Below are the maximum atomic spin moment and maximum gap near the Fermi level of 12 point defects in crystals that contain silver. All values were calculated with HSE06 in VASP. All structures used here had first been relaxed with PBE.

| crystal | crystal structure | defect | max. spin moment of an atom (μB) | max. gap near the Fermi level (eV) |
|---|---|---|---|---|
| Cs2CrAgCl6 | P-3m1 | Cs interstitial, cell of 31 atoms | 3.70 | 2.69 |
| Cs2InAgCl6 | Fm-3m | 16.7% Se | 0.54 | 0.90 |
| GaAgO2 | P6_3/mmc | Ga vacancy, cell of 31 atoms | 0.42 | 0.77 |
| AgI | I-4m2 | Te-doped, +3% biaxial strain in the (001) plane, cell of 32 atoms | 0.28 | 1.67 |
| K2AgBi | Cmcm | 25% Ge | 0.25 | 0.66 |
| YAgF4 | R-3m | Ag vacancy, cell of 23 atoms | 0.24 | 4.11 |
| CuAgHgI4 | P222 | In-doped, cell of 28 atoms | 0.24 | 0.96 |
| AgBiP2Se6 | – | P-on-Se antisite (3-fold site), sheet, cell of 30 atoms | 0.18 | 1.33 |
| InAgPCl | Cm | 11.1% Mg, +4.5% biaxial strain in the (10-10) plane | 0.11 | 1.00 |
| CuAg3I4 | P-43m | H interstitial, cell of 33 atoms | 0.11 | 1.60 |
| In2CuAgTe4 | I-4 | Pb-doped, cell of 32 atoms | 0.10 | 0.32 |
| AgBiP2S6 | – | Si-doped, sheet, cell of 30 atoms | 0.06 | 2.22 |

The maximum gap near the Fermi level of the Ag vacancy in YAgF4, 4.11 eV, is the largest value in the table, and that of Pb-doped In2CuAgTe4, 0.32 eV, is the smallest. For these crystals, knowing the maximum gap near the Fermi level says little about the maximum atomic spin moment. For the 3 crystals that contain indium, the mean maximum gap near the Fermi level comes to 0.74 eV. The remaining crystals have a mean of 1.78 eV.